### Worked example: band gaps of crystals that contain germanium

The table below lists the calculated band gaps of 11 crystals that contain germanium, obtained with HSE06 in VASP. The crystal structures used here had previously been relaxed with PBE. Only the mean atomic mass was obtained without calculation, simply from the formula.

| crystal | structure | mean atomic mass (u) | band gap (eV) |
|---|---|---|---|
| GeO2 | R32 | 34.9 | 5.1 |
| GePbO4 | Cmmm | 57.3 | 0.4 |
| GeSnO4 | Pmn2_1 | 42.6 | 2.4 |
| ZrSiGe4N8 | C2/m | 37.3 | 2.0 |
| SiGe3O8 | Immm | 31.2 | 3.8 |
| Ti2GeO6 | C222 | 29.4 | 5.3 |
| ZrHfGeO6 | P3m1 | 48.7 | 3.3 |
| Al2SiGeO7 | Cm | 24.2 | 5.4 |
| SiGe3O8 | Cmmm | 31.2 | 3.8 |
| ZnCdGeO4 | Pmma | 44.9 | 2.2 |
| SiGe4Sn | P3m1 | 72.9 | 0.0 |

Band gap and mean atomic mass tend to move in opposite directions here, a larger band gap mostly coming with a lower mean atomic mass. Compare ZrHfGeO6 with ZrSiGe4N8. With 3.3 eV against 2.0 eV, ZrHfGeO6 has the larger band gap, and still its mean atomic mass is higher: 48.7 u against 37.3 u. The band gap ranges from 0.0 eV for SiGe4Sn up to 5.4 eV for Al2SiGeO7.

These calculations say nothing about whether each crystal can be made, and some are known only on paper.